On the minimum direct gaps of crystals of three elements

The table below lists the minimum direct gaps of 10 crystals of three elements, as calculated with HSE06@PBE in GPAW. The crystal structures had been relaxed with PBEsol before these calculations were made. The column of mean atomic mass followed from the formula alone and was not part of the calculated results.

\begin{tabular}{lrr}
\hline
crystal & minimum direct gap (eV) & mean atomic mass (u) \\
\hline
Y2MgSe4 (spinel) & 2.25 & 74.0 \\
Ca6ZrO8 (Fm-3m) & 6.04 & 30.6 \\
Ca2PCl (P3m1) & 2.76 & 36.6 \\
HfSn3O6 (P4/mmm) & 2.83 & 63.1 \\
ZnSb2O6 (P4\_2/mnm) & 2.57 & 45.0 \\
SiSn3O8 (P2/m) & 3.23 & 42.7 \\
MgSiO3 (C2/c) & 6.67 & 20.1 \\
MgZn4O5 (I-4) & 2.96 & 36.6 \\
BiSbTe3 (Pnma) & 0.76 & 142.7 \\
KHgTe (C2/m) & 1.09 & 122.4 \\
\hline
\end{tabular}

The largest minimum direct gap in the table was that of MgSiO3 (6.67 eV), and the smallest was that of BiSbTe3 (0.76 eV). A smaller minimum direct gap was usually found in the crystals whose mean atomic mass was higher.

One exception was SiSn3O8, whose mean atomic mass of 42.7 u was higher than the 36.6 u of Ca2PCl, while its minimum direct gap, 3.23 eV, was larger than that of Ca2PCl, 2.76 eV. Averaged over the 6 crystals that contain oxygen, the minimum direct gap was 4.05 eV, and over the remaining ones 1.71 eV.